For 11 crystals that contain oxygen, the band gap and net spin moment per atom below were calculated with PBE+U in VASP. All calculations use structures relaxed earlier with PBE. The mean atomic mass is not a calculated result but follows from the formula.

| crystal | band gap (eV) | net moment per atom (μB) | mean atomic mass (u) |
|---|---|---|---|
| SrEuO2 (P4/mmm) | 0.35 | 1.750 | 67.89 |
| ScFeO3 (R-3c) | 0.61 | 1.000 | 29.76 |
| SrScMnFeO6 (R3) | 1.31 | 0.800 | 33.94 |
| SrMnFeSbO6 (R3) | 0.50 | 0.800 | 41.62 |
| RbKNiO2 (Cmcm) | 2.80 | 0.400 | 43.05 |
| NiH4BrClO2 (Cm) | 2.88 | 0.222 | 23.34 |
| Nb2WMoO8 (C2/m) | 0.00 | 0.136 | 49.47 |
| NbIr2RuO8 (Cmm2) | 0.00 | 0.047 | 58.87 |
| AlCuSb4O12 (P2/m) | 0.00 | 0.009 | 42.75 |
| NaCrO2 (C2/m) | 3.16 | 0.000 | 26.75 |
| YFeO3 (R-3c) | 2.96 | 0.000 | 38.55 |

Averaged over the 3 crystals that contain strontium, the net spin moment per atom is 1.117 μB. The remaining crystals average 0.227 μB. No clear trend links band gap and net spin moment per atom across these crystals.